Below are the minimum direct gap, bulk modulus, shear modulus and longitudinal speed of sound of 8 crystals of three elements. The values come from SCAN calculations done in GPAW 26.7.0, not from measurement.

```
crystal         structure  minimum direct gap (eV)  bulk modulus (GPa)  shear modulus (GPa)  longitudinal speed of sound (km/s)
Rb3AuO              Pm-3m                    0.302                19.0                   11                                2.66
Na3AuO              Pm-3m                    1.341                37.1                   24                                3.69
HfNiSi       half-Heusler                    1.386               170.9                   99                                5.69
HfNiGe       half-Heusler                    1.453               164.8                   97                                5.25
Li3AuO              Pm-3m                    1.571                58.5                   37                                4.13
ZrPtGe       half-Heusler                    2.151               164.7                   76                                5.05
CaLiH3   cubic perovskite                    2.904                50.9                   56                                8.43
ZnBeS2              P-4m2                    3.622                89.7                   50                                6.76
```

Of all entries, CaLiH3 has the highest longitudinal speed of sound (8.43 km/s), while Rb3AuO has the lowest (2.66 km/s). In most cases, the crystal with the higher longitudinal speed of sound also has the larger minimum direct gap. Compare HfNiSi and Li3AuO: HfNiSi has a higher longitudinal speed of sound, 5.69 km/s against 4.13 km/s, and still its minimum direct gap of 1.386 eV is smaller than the 1.571 eV of Li3AuO.